Here we look at 15 crystals that contain germanium. Their effective electron mass, mean nearest-neighbour distance and formation energy were calculated with PBE, using VASP 6.6.1, and are collected in the table.

```
crystal	structure	electron mass (mₑ)	mean nearest-neighbour distance (Å)	formation energy (eV/atom)
Hf4Si2GeSnO16	P-4m2	0.687	1.809	-2.82
BaSr2MgGe2O8	P-3m1	0.381	1.954	-2.47
ZrSiGe2O6	Amm2	0.494	1.825	-2.15
Si3GeSn4O16	Pmm2	0.242	1.850	-1.89
In2SiGeO7	Pm	0.274	1.770	-1.85
SiGe3O8	C2/m	0.264	1.842	-1.85
GeSnO4	P2/c	0.171	1.932	-1.59
GeSnO4	Pmn2_1	0.171	1.963	-1.58
Si2Ge2SN4O	Cm	0.390	1.784	-0.83
ZrZn4SiGeSnN8	P1	0.252	1.910	-0.43
Zn2GeP2Cl2	C2	0.416	2.309	-0.31
Ge2TeS3	C2	0.881	2.318	-0.23
Ge3TeSeS	Cm	0.201	2.623	-0.16
GePSe3	P2_1/c	0.739	2.302	-0.14
GeSiC2	P3m1	0.331	1.926	0.07
```

In this table, the formation energy and the effective electron mass show no clear relation.